Listed here are the surface energy and work function of 6 films that contain oxygen, each value calculated with RPBE in SIESTA.

| crystal | crystal structure | film | surface energy (J/m²) | work function (eV) |
|---|---|---|---|---|
| Ti2O3(0001) | R-3c | 6.9 Å | 1.4 | 2.45 |
| VO2(001) | P4_2/mnm | 7.1 Å | 1.1 | 4.78 |
| HfWO4(010) | Cmmm | 10.5 Å | 0.7 | 3.18 |
| VMnO4(100) | Cmmm | 9.4 Å | 0.5 | 6.26 |
| CuO(101) | P4_2/mmc | 5.1 Å | 0.5 | 5.51 |
| PtOsO4(010) | Cmmm | 6.4 Å | 0.5 | 6.39 |

As a rule, the work function falls as the surface energy rises in this table, though not in every case. I note VO2(001) and HfWO4(010) as one departure from the rule. The surface energy of VO2(001) (1.1 J/m²) is higher than that of HfWO4(010) (0.7 J/m²), and still its work function, 4.78 eV, is larger than 3.18 eV.